Films that contain arsenic: band gap, electron affinity and ionisation energy

We ran HSE06+D3(BJ) calculations in VASP 6.6.1 on 15 films that contain arsenic, and what you see in the table are the resulting band gap, electron affinity and ionisation energy. The structures weren't relaxed again. They had been relaxed with PBEsol before.

```
crystal               crystal structure                     film  band gap (eV)  electron affinity (eV)  ionisation energy (eV)
Al2In3SbAs4(010)                     Cm                    4.3 Å            2.3                   3.376                     5.6
GaInAsP(11-20)                     P3m1                    8.1 Å            2.1                   3.476                     5.6
Al5As4P(100)                       Imm2                    4.0 Å            2.7                   3.501                     6.2
AlB3As2P2(010)                       Cm                    3.4 Å            2.1                   3.847                     5.9
InAs(110)                   zinc blende                   10.8 Å            1.3                   3.909                     5.2
AlTlAsP(11-20)                     P3m1                    8.2 Å            1.5                   3.937                     5.5
Ga3InSbAs3(010)                      Cm                   10.4 Å            1.3                   3.959                     5.2
Zn2Si2BiSb2As(11-20)                  –   8 Å, Bi at the surface            0.6                   4.148                     4.7
CdGeAs2(110)                      I-42d                    4.2 Å            1.6                   4.163                     5.7
AlGa3As2P2(11-20)                   R3m                    9.8 Å            1.5                   4.187                     5.7
AlB2Sb2As(11-20)                   P3m1                    7.6 Å            1.1                   4.237                     5.3
Ga3AlAs4(11-20)                    P3m1                    6.0 Å            1.5                   4.282                     5.8
LiAsSe2(010)                         Cc                   13.5 Å            1.1                   4.435                     5.5
Zn2Si2Sb2AsP(11-20)                   –    8 Å, P at the surface            0.9                   4.435                     5.4
BAs(110)                              –  14 Å, As at the surface            1.0                   4.479                     5.5
```

Now compare band gap with electron affinity: crystals with a larger band gap mostly have a smaller electron affinity. If you compare CdGeAs2(110) with InAs(110), it goes against the trend. CdGeAs2(110) has the larger band gap (1.6 eV against 1.3 eV), and still its electron affinity (4.163 eV) is larger than that of InAs(110) (3.909 eV).

The electron affinity spans from 3.376 eV for Al2In3SbAs4(010) up to 4.479 eV for BAs(110). Take the 4 crystals that contain indium. Their mean electron affinity is 3.680 eV. For the remaining crystals it's 4.150 eV.